# Point defects in crystals that contain yttrium: distance to the site's neighbours, maximum atomic spin moment, change in volume per atom and maximum gap near the Fermi level

Listed here are 11 point defects in crystals that contain yttrium together with their distance to the site's neighbours, maximum atomic spin moment, change in volume per atom and maximum gap near the Fermi level. The values come from r2SCAN calculations run in the unnamed code.

| crystal | crystal structure | defect | mean distance to neighbours (Å) | max. spin moment of an atom (μB) | change in volume (%) | max. gap near the Fermi level (eV) |
|---|---|---|---|---|---|---|
| LaYGeO5 | Pc | As-doped, cell of 32 atoms | 2.27 | 0.3 | 5.59 | 2.0 |
| Y2O3 | Ia-3 | Ba-doped, cell of 40 atoms | 2.58 | 0.1 | 2.57 | 4.5 |
| Y2C3N6 | C2/m | Ga-doped, cell of 33 atoms | 1.72 | 0.3 | 2.15 | 2.8 |
| YTaO4 | P2/c | Sn-doped, cell of 24 atoms | 2.08 | 0.3 | 0.71 | 4.5 |
| YNbO4 | C2/c | 6.25% N | 1.97 | 0.6 | 0.64 | 2.3 |
| YAlO3 | R32 | 4.17% N | 2.10 | 0.6 | 0.59 | 2.8 |
| YGaO3 | P6_3cm | Zn-doped, cell of 30 atoms | 2.03 | 0.2 | 0.53 | 3.3 |
| YGa2N3 | P3m1 | Zn-doped, cell of 24 atoms | 2.07 | 0.2 | 0.51 | 1.4 |
| Y2Si2O7 | P2_1/m | H-doped, cell of 44 atoms | 1.75 | 0.1 | -0.30 | 3.5 |
| YScTa2O8 | P2 | Zr-doped, cell of 48 atoms | 2.15 | 0.1 | -0.42 | 4.6 |
| YS2 | C2/m | Zr-doped, cell of 24 atoms | 2.70 | 0.5 | -1.81 | 1.7 |

The distance to the site's neighbours is largest for Zr-doped YS2 and smallest for Ga-doped Y2C3N6, with values of 2.70 Å and 1.72 Å. There is no clear connection between the distance to the site's neighbours and the change in volume per atom of these crystals.